### Results for cadmium-doped crystals that contain oxygen: distance to the site's neighbours and change in volume per atom

Listed below are 6 cadmium-doped crystals that contain oxygen with their distance to the site's neighbours and change in volume per atom. All values were calculated with PET-OMat-S in UPET 0.3.1.

| crystal | crystal structure | defect | mean distance to neighbours (Å) | change in volume (%) |
|---|---|---|---|---|
| Ba2In2O5 | Ima2 | Cd-doped, cell of 36 atoms | 2.3415 | 1.1 |
| GaFeO3 | R32 | Cd-doped, cell of 40 atoms | 2.2694 | 2.2 |
| GaBO3 | R-3c | Cd-doped, cell of 40 atoms | 2.2665 | 4.5 |
| AlGaO3 | R-3 | Cd-doped, cell of 40 atoms | 2.2631 | 3.0 |
| LaAlO3 | R-3c | Cd-doped, cell of 40 atoms | 2.1856 | 5.2 |
| InGaZnO4 | R3m | Cd-doped, cell of 28 atoms | 2.1813 | 3.3 |

Of all crystals listed, Cd-doped Ba2In2O5 has the largest distance to the site's neighbours, at 2.3415 Å, and Cd-doped InGaZnO4 the smallest, at 2.1813 Å. The distance to the site's neighbours and the change in volume per atom broadly run in opposite directions: the crystals with a larger distance to the site's neighbours mostly have a smaller change in volume per atom.

This does not hold for Cd-doped GaBO3 and Cd-doped AlGaO3. The distance to the site's neighbours of Cd-doped GaBO3 is larger (2.2665 Å against 2.2631 Å), but its change in volume per atom is larger, at 4.5 % against 3.0 %. Although their distances to the site's neighbours are nearly the same, 2.1856 Å for Cd-doped LaAlO3 and 2.1813 Å for Cd-doped InGaZnO4, the two differ clearly in change in volume per atom: 5.2 % for Cd-doped LaAlO3, 3.3 % for Cd-doped InGaZnO4.